I ran PBE calculations in SIESTA 5.4.2 for 9 crystals of space group Imm2 and collected their density of states near the Fermi level, mean nearest-neighbour distance and density in the table below.

| crystal | DOS within 0.2 eV of the Fermi level (states/eV per atom) | mean nearest-neighbour distance (Å) | density (g/cm³) |
|---|---|---|---|
| TiNbWN3 | 0.497 | 2.13 | 9.9 |
| TiNbCrN3 | 0.514 | 2.09 | 6.6 |
| Al2CoCu2 | 0.469 | 2.48 | 6.3 |
| TiNbMoN3 | 0.506 | 2.12 | 7.5 |
| NbMoN2 | 0.376 | 2.21 | 8.5 |
| ZrHfNb2W2 | 0.970 | 2.88 | 11.8 |
| CoNiIrSi6 | 0.271 | 2.35 | 6.3 |
| SrZn2Ga2 | 0.345 | 2.74 | 5.7 |
| Al2CoPt2 | 0.671 | 2.50 | 11.9 |

I find the highest density of states near the Fermi level for ZrHfNb2W2, 0.970 states/eV per atom, and the lowest density of states near the Fermi level for CoNiIrSi6, 0.271 states/eV per atom. In general, a higher density of states near the Fermi level goes with a higher density in this set, with some exceptions.

An example against the trend: TiNbCrN3 has a higher density of states near the Fermi level than TiNbWN3, 0.514 states/eV per atom compared with 0.497 states/eV per atom, and still a lower density, 6.6 g/cm³ compared with 9.9 g/cm³. I see a steady decrease of the density of states near the Fermi level in TiNbCrN3 0.514 states/eV per atom, TiNbMoN3 0.506 states/eV per atom, TiNbWN3 0.497 states/eV per atom, where one element moves down its group from one crystal to the next.

With PBE, volumes usually come out slightly too large and densities correspondingly slightly too low.